Computed values: distance to the site's neighbours and change in volume per atom of point defects in crystals that contain nickel

Here we look at 18 point defects in crystals that contain nickel. For each one, the table gives the distance to the site's neighbours and change in volume per atom as calculated with PET-OMat-S using UPET 0.3.1.

| crystal | crystal structure | defect | mean distance to neighbours (Å) | change in volume (%) |
|---|---|---|---|---|
| NiCu | R-3m | 12.5% Au | 2.57 | 4.01 |
| Ni3Si | P4/mmm | 25% Sb, +2% biaxial strain in the (001) plane | 2.57 | 3.29 |
| Al4CoNi3 | P4/mmm | 16.7% Pt, +1.5% biaxial strain in the (001) plane | 2.72 | 2.56 |
| Mn2Co3Ni3 | P-4m2 | 16.7% Zn | 2.56 | 2.45 |
| CoNi3Si4 | Pm | Pt-doped, cell of 32 atoms | 2.58 | 1.84 |
| NiCu9 | P-6m2 | 3.7% Ag | 2.61 | 1.81 |
| Ni | I4/mmm | 12.5% Zn, +1.5% biaxial strain in the (001) plane | 2.51 | 1.75 |
| YNiC2 | Amm2 | Pt-doped, cell of 32 atoms | 2.08 | 1.74 |
| Fe6Co2Ni3Pt | Amm2 | 16.7% Ru | 2.58 | 1.57 |
| AlNi | CsCl type | 12.5% Cr | 2.53 | 1.46 |
| Mg3NiF8 | P2/m | 12.5% O | 2.08 | 1.46 |
| LaNi5 | P6/mmm | 6.67% Zn | 2.49 | 1.38 |
| YNi5 | P6/mmm | Sr-doped, cell of 36 atoms | 3.08 | 1.09 |
| Al2NiCu | P4/mmm | 12.5% Pt | 2.61 | 0.95 |
| FeCoNiPt | Pmmm | 12.5% Al | 2.63 | 0.70 |
| Co2NiAg | P3m1 | 12.5% Cu | 2.56 | 0.29 |
| NiPtSi2 | Pmn2_1 | 12.5% Fe | 2.57 | −0.25 |
| YNi2B2C | I4/mmm | Ti-doped, cell of 30 atoms | 2.32 | −2.36 |

A first guess might be that distance to the site's neighbours and change in volume per atom go together, but in this table they show no clear relation. Compare Mn2Co3Ni3 with 16.7% Zn and NiPtSi2 with 12.5% Fe: their distance to the site's neighbours is nearly the same (2.56 Å and 2.57 Å), but their change in volume per atom differs clearly (2.45 % and −0.25 %).